Listed below are 16 crystals that contain tungsten together with their product of resistivity and mean free path and density. Each value is the result of an LDA calculation performed in VASP.

```
crystal  structure  resistivity × mean free path (×10⁻¹⁶ Ω m²)  density (g/cm³)
VW            Cmmm                                         5.8             13.9
TaW2        I4/mmm                                         9.3             19.0
ReW      CsCl type                                         4.7             20.4
WMo      CsCl type                                         6.6             15.2
TaW           Cmmm                                         6.3             18.6
WC         WC type                                        23.6             15.9
TiW           Cmmm                                         4.9             12.6
CuW         P4/mmm                                         5.9             15.4
IrW         P4/mmm                                         7.8             21.5
NbW2        I4/mmm                                         9.0             15.9
VW3          Fm-3m                                         8.1             17.0
NbW      CsCl type                                         6.5             14.1
TaW      CsCl type                                         6.5             18.6
WP         WC type                                        10.2             12.6
CoW         P4/mmm                                         7.5             16.2
W3Mo         Fm-3m                                         7.7             17.4
```

The product of resistivity and mean free path ranges from 4.7 ×10⁻¹⁶ Ω m² for ReW to 23.6 ×10⁻¹⁶ Ω m² for WC. For the crystals listed, the product of resistivity and mean free path gives no reliable indication of the density.